**Exercise: lattice parameter a and lattice parameter b for crystals of space group Amm2 that contain platinum**

We look at 6 crystals of space group Amm2 that contain platinum. The table gives their lattice parameter a and lattice parameter b. The values were calculated in SIESTA 5.4.2 with optB88-vdW.

```
crystal,a (Å),b (Å)
La2Zn3Pt3,4.540,6.0153
La2Ag3Pt3,4.625,5.9052
La2Cd3Pt3,4.662,6.0656
La2Hg3Pt3,4.663,6.1546
La2In3Pt3,4.671,6.3210
La2AuPt,4.679,3.9758
```

Sort the crystals by lattice parameter a. The lattice parameter b then rises and falls without a clear trend. The series La2Zn3Pt3 4.540 Å, La2Cd3Pt3 4.662 Å, La2Hg3Pt3 4.663 Å changes one element down a group. The lattice parameter a increases at each step.